# Computed minimum optical phonon frequency and maximum zone-centre phonon frequency without LO shift for crystals that contain lanthanum

Using the chgnet package at the CHGNet 0.3.0 level, we obtained the minimum optical phonon frequency and maximum zone-centre phonon frequency without LO shift of 7 crystals that contain lanthanum, as listed below.

| crystal | structure | min. optical phonon at Γ (cm⁻¹) | max. phonon at Γ, no LO shift (cm⁻¹) |
|---|---|---|---|
| LaHg2 | P6/mmm | 13.9 | 78.02 |
| La2CoO4 | I4/mmm | 83.3 | 408.23 |
| La2TiRuO6 | P4/mmm | −248.5 | 660.25 |
| La2TiFeO6 | P4/mmm | −226.8 | 685.05 |
| LaAl2BiO6 | I-42m | −104.0 | 702.01 |
| La2YAlO6 | P4/mmm | −267.6 | 829.91 |
| La2CoSnO6 | Fm-3m | −271.8 | 842.36 |

Among the crystals listed, the highest minimum optical phonon frequency is found for La2CoO4, at 83.3 cm⁻¹, while La2CoSnO6 has the lowest, at −271.8 cm⁻¹. Crystals with a higher minimum optical phonon frequency tend to have a lower maximum zone-centre phonon frequency without LO shift. One departure from this trend involves LaAl2BiO6 and La2TiRuO6: although the minimum optical phonon frequency of LaAl2BiO6 is higher (−104.0 cm⁻¹ versus −248.5 cm⁻¹), its maximum zone-centre phonon frequency without LO shift, 702.01 cm⁻¹, is higher than that of La2TiRuO6, 660.25 cm⁻¹.

Imaginary frequencies appear in the table as negative values. Their presence shows that the structure is dynamically unstable in the form considered.